# Calculated lattice parameter c and volume per atom of crystals with the rutile structure

For 8 crystals with the rutile structure, the lattice parameter c and volume per atom were calculated with PBEsol+U. The program used was SIESTA 5.4.2. The table below shows the results. The mean atomic mass in the table is not a result of the calculations. It follows directly from the chemical formula.

```
crystal,c (Å),mean atomic mass (u),volume per atom (Å³)
MnF2,3.329,30.98,13.280
SnO2,3.265,50.24,12.569
ZrO2,3.252,41.07,12.741
HfO2,3.207,70.16,12.371
NiF2,3.082,32.23,11.145
TiO2,2.986,26.62,10.536
GeO2,2.924,34.88,9.677
SiO2,2.699,20.03,7.898
```

Crystals with a larger lattice parameter c mostly have a larger volume per atom as well. This is a tendency, not a strict rule. The tendency does not hold for SnO2 and ZrO2. For SnO2, the lattice parameter c is 3.265 Å and the volume per atom is 12.569 Å³. For ZrO2, they are 3.252 Å and 12.741 Å³. So SnO2 has the larger lattice parameter c but the smaller volume per atom.

Of all crystals in the table, MnF2 has the largest lattice parameter c and SiO2 the smallest. The series SiO2 2.699 Å, GeO2 2.924 Å, SnO2 3.265 Å differs in one element only, which moves down a group of the periodic table. Along the series the lattice parameter c increases at every step.